Calculated formation energy, net spin moment per atom and degree of spin polarisation near the Fermi level of 9 crystals of space group P-6m2 are given below. Method: PBE. Program: VASP 6.6.1. Mean atomic masses are taken from the formulas, not from the calculations.

```
crystal	formation energy (eV/atom)	net moment per atom (μB)	mean atomic mass (u)	degree of spin polarisation (%)
Cr6CoCu	0.2929	0.1	54.3	14
InCo4P	0.1547	0.5	63.6	50
ZnCo4Pb	0.4055	0.9	84.7	68
Ca3TiAs2C	-0.4071	0.2	47.1	11
Sc2Ni2I3N3	0.0031	0.1	63.0	25
CoCu3	0.0792	0.4	62.4	48
Sc2MnSiN4	-0.7539	0.5	28.6	42
Ti2TaN3	-1.3241	0.2	53.1	1
CoAg3	0.2493	0.4	95.6	58
```

The table shows a tendency toward a higher mean atomic mass in crystals with a higher degree of spin polarisation near the Fermi level. Compare Sc2MnSiN4 and Cr6CoCu: degree of spin polarisation near the Fermi level 42 % against 14 %, mean atomic mass 28.6 u against 54.3 u. Here the higher degree of spin polarisation near the Fermi level comes with a mean atomic mass that is lower. The degree of spin polarisation near the Fermi level of ZnCo4Pb, 68 %, is the highest in the table. That of Ti2TaN3, 1 %, is the lowest. Of the crystals listed, 5 contain cobalt. Their mean degree of spin polarisation near the Fermi level is 48 %, against 20 % for the others.